The density, minimum optical phonon frequency, mean nearest-neighbour distance and maximum zone-centre phonon frequency without LO shift of crystals of space group P6_3/mmc

The following table gives calculated values for 16 crystals of space group P6_3/mmc: the density, minimum optical phonon frequency, mean nearest-neighbour distance and maximum zone-centre phonon frequency without LO shift, obtained with PET-OMat-S in UPET.

```
crystal  density (g/cm³)  min. optical phonon at Γ (cm⁻¹)  mean nearest-neighbour distance (Å)  max. phonon at Γ, no LO shift (cm⁻¹)
MoN2                7.17                           165.55                                 1.62                                  1063
WN2                12.07                           124.46                                 1.64                                  1078
MgO                 2.94                           284.48                                 2.03                                   521
TiCuN2              5.90                          -189.96                                 2.11                                   498
Pt5B4              15.86                           -37.02                                 2.17                                   411
Ta3C2              14.02                           -57.98                                 2.18                                   657
BaReO3              8.00                          -172.22                                 2.23                                   624
LiAlS2              2.06                          -201.56                                 2.30                                   689
Zr2WC               9.54                           -32.25                                 2.47                                   580
MoAs                8.69                            97.53                                 2.55                                   293
PdSi2               5.83                          -122.86                                 2.61                                   230
HfCuSn             10.80                           -89.93                                 2.75                                   204
CaGa2               4.61                           102.96                                 2.80                                   224
ThRh2              12.57                            64.03                                 2.82                                   144
CsCuBr3             4.53                           -64.64                                 2.85                                   162
MgSn3               6.06                            28.41                                 3.26                                   153
```

The highest minimum optical phonon frequency belongs to MgO, at 284.48 cm⁻¹. The lowest minimum optical phonon frequency belongs to LiAlS2, at -201.56 cm⁻¹. Sorting the crystals by mean nearest-neighbour distance leaves the minimum optical phonon frequency without any clear order, so the two appear unrelated in this set. Negative entries in the phonon table are the way imaginary frequencies are written. Where one appears, the structure is not stable as given.